This entry covers 15 point defects in crystals that contain silicon. Their density of states near the Fermi level and distance to the site's neighbours were calculated with r2SCAN, using the unnamed plane-wave code.

```
crystal,crystal structure,defect,DOS within 0.4 eV of the Fermi level (states/eV per atom),mean distance to neighbours (Å)
Si5Ge3SnC3,Cm,8.33% P,0.11,2.353
WMoSi2Ge2,Cmmm,"Ga-doped, cell of 36 atoms",0.17,2.672
NiPdSi,P-62m,11.1% Pt,0.23,2.639
Zr5Si3,P6_3/mcm,"Sb-doped, cell of 48 atoms",0.49,3.005
ZrTiSiGe,Pm,12.5% Al,0.39,2.729
ThOs2Si2,I4/mmm,"Co-doped, cell of 25 atoms",0.43,2.356
Hf3Co2Si3,Cmcm,8.33% Ti,0.67,3.013
Ti10Si3Ge3,P-62m,"Ni-doped, cell of 32 atoms",0.72,2.709
CoNi4Si10,Immm,12.5% Cu,0.22,2.375
Nb3Si,Pm-3n,"Al-doped, cell of 32 atoms",1.04,2.897
Si5GeC4,Imm2,"Ga-doped, cell of 30 atoms",0.05,2.016
Ti3NiSi4,Pm,25% Ge,0.48,2.622
ZrSi2,Cmcm,25% Ge,0.24,2.740
FeCo2Si,Heusler,"Mn-doped, cell of 32 atoms",0.23,2.410
V3Si,Pm-3n,"Fe-doped, cell of 32 atoms",1.08,2.695
```

Sorting by density of states near the Fermi level roughly sorts by distance to the site's neighbours in the same direction. The match is not exact. Compare Co-doped ThOs2Si2 with Ga-doped WMoSi2Ge2. The density of states near the Fermi level of Co-doped ThOs2Si2 is higher, at 0.43 states/eV per atom versus 0.17 states/eV per atom. Its distance to the site's neighbours, at 2.356 Å versus 2.672 Å, is smaller all the same.

Fe-doped V3Si and Sb-doped Zr5Si3 form a further exception. Fe-doped V3Si has the higher density of states near the Fermi level, 1.08 states/eV per atom against 0.49 states/eV per atom, yet its distance to the site's neighbours is smaller, 2.695 Å against 3.005 Å. Hf3Co2Si3 with 8.33% Ti has the largest distance to the site's neighbours in the table, at 3.013 Å. Ga-doped Si5GeC4 has the smallest, at 2.016 Å.